The following table reports calculated electron affinity, ionisation energy and band gap for 9 films with (11-20) faces, obtained with r2SCAN+SOC in the unnamed plane-wave code. Prior to these calculations, the crystal structures were relaxed with r2SCAN.

| crystal | crystal structure | film | electron affinity (eV) | ionisation energy (eV) | band gap (eV) |
|---|---|---|---|---|---|
| SrCuAs(11-20) | P6_3/mmc | 4.2 Å | 2.456 | 3.538 | 1.082 |
| BaHfAs2(11-20) | R-3m | 4.0 Å | 2.678 | 3.985 | 1.308 |
| Ge3Sn(11-20) | P3m1 | 8.3 Å, H-capped | 3.376 | 4.703 | 1.327 |
| Sr2Au2AsP(11-20) | P-6m2 | 11.0 Å | 3.607 | 3.799 | 0.192 |
| InCdSbS(11-20) | R3m | 8.8 Å | 3.823 | 5.266 | 1.444 |
| InP(11-20) | wurtzite | 10.4 Å | 3.860 | 5.510 | 1.650 |
| HgGeS(11-20) | P3m1 | 8.9 Å | 4.438 | 5.250 | 0.812 |
| CuSiAsS(11-20) | R3m | 7.5 Å | 4.697 | 5.341 | 0.644 |
| CuGeAsSe(11-20) | R3m | 7.9 Å | 4.762 | 5.128 | 0.366 |

In general, the electron affinity increases with the ionisation energy, so that a higher ionisation energy mostly goes along with a larger electron affinity. This trend is not without exceptions. InP(11-20) has a higher ionisation energy than CuGeAsSe(11-20) (5.510 eV against 5.128 eV), yet its electron affinity is smaller (3.860 eV against 4.762 eV). The ionisation energy ranges from 3.538 eV for SrCuAs(11-20) to 5.510 eV for InP(11-20). Averaged over the 3 crystals that contain sulfur, the ionisation energy is 5.286 eV, against 4.444 eV for the others.